# Calculated formation energies of crystals of two elements

The table below lists the formation energies of 6 crystals of two elements, which I calculated with PBEsol in GPAW. I have included the mean atomic mass, but it was not calculated in the same sense as the other columns. It comes from the formula alone.

```
crystal	formation energy (eV/atom)	mean atomic mass (u)
WO3 (P-42_1m)	-2.20	58.0
V5Ge3 (I4/mcm)	-0.44	59.1
Au3Ir2 (Immm)	0.47	195.1
PtTe (wurtzite)	-0.04	161.3
LiSb2 (Cmcm)	-0.21	83.5
Sn3C (P-4m2)	0.60	92.0
```

If I compare two crystals from the table, the one with the higher mean atomic mass more often than not has the higher formation energy. Not every pair fits. For Au3Ir2 and Sn3C the mean atomic mass is 195.1 u and 92.0 u, the formation energy 0.47 eV/atom and 0.60 eV/atom, so Au3Ir2 has the lower formation energy in spite of its higher mean atomic mass. A near match in mean atomic mass, 58.0 u for WO3 and 59.1 u for V5Ge3, does not carry over to the formation energy, which is −2.20 eV/atom and −0.44 eV/atom. I find the highest formation energy for Sn3C, at 0.60 eV/atom, and the lowest for WO3, at −2.20 eV/atom.